Calculations with LDA in GPAW supply the mean nearest-neighbour distance, formation energy and lattice parameter c of 7 crystals of space group I-42m that contain antimony, which the following table sets side by side. The mean atomic mass is simple arithmetic on the formula, not an output of the calculations.

| crystal | mean nearest-neighbour distance (Å) | formation energy (eV/atom) | c (Å) | mean atomic mass (u) |
|---|---|---|---|---|
| In4GeSb2Se | 2.65 | -0.132 | 12.553 | 106.80 |
| Al4GeSb2Se | 2.50 | -0.225 | 11.823 | 62.88 |
| In4SbP3 | 2.55 | -0.172 | 11.912 | 84.25 |
| NaAg2SbS4 | 2.43 | -0.387 | 10.272 | 61.09 |
| AlGaIn2Sb4 | 2.67 | -0.111 | 12.512 | 101.67 |
| Ga4GeSb2Se | 2.49 | -0.183 | 11.762 | 84.25 |
| Al3GaSb4 | 2.63 | -0.151 | 12.178 | 79.71 |

Where the formation energy is higher, the mean nearest-neighbour distance tends to be larger too. With a formation energy of -0.183 eV/atom, Ga4GeSb2Se outranks Al4GeSb2Se at -0.225 eV/atom. Its mean nearest-neighbour distance, however, comes out smaller: 2.49 Å for Ga4GeSb2Se against 2.50 Å for Al4GeSb2Se. Each step down the group brings a larger value of the formation energy: Al4GeSb2Se -0.225 eV/atom, Ga4GeSb2Se -0.183 eV/atom, In4GeSb2Se -0.132 eV/atom. These calculations do not show whether all of these crystals can actually be made, and some of them exist only on paper.